# Crystals of four elements, with formation energy, shear modulus and bulk modulus

Calculated formation energy, shear modulus and bulk modulus are tabulated for 8 crystals of four elements. Calculations were done with PET-OMAD-S in UPET.

| crystal | structure | formation energy (eV/atom) | shear modulus (GPa) | bulk modulus (GPa) |
|---|---|---|---|---|
| Ta2NbWGe8 | Pmmm | -0.22 | 109.35 | 155.6 |
| Ga2CuSiN4 | P-6m2 | -0.29 | 67.91 | 208.3 |
| YNb5VSn6 | Cmm2 | -0.35 | 72.55 | 119.1 |
| NbWMo2Si8 | I-4m2 | -0.55 | 149.15 | 194.0 |
| Hf2Si2PBr | P4mm | -0.83 | 82.53 | 119.5 |
| Mg3Zn4Se5S2 | R3m | -0.94 | 21.12 | 57.4 |
| CsRbSnBr6 | F-43m | -1.37 | 6.35 | 11.4 |
| HfTi2TaN4 | P3m1 | -1.74 | 145.70 | 263.2 |

Ta2NbWGe8 has the highest formation energy in the table, at -0.22 eV/atom. HfTi2TaN4 has the lowest, at -1.74 eV/atom. The formation energy and the bulk modulus vary independently of each other in this set, as far as can be seen.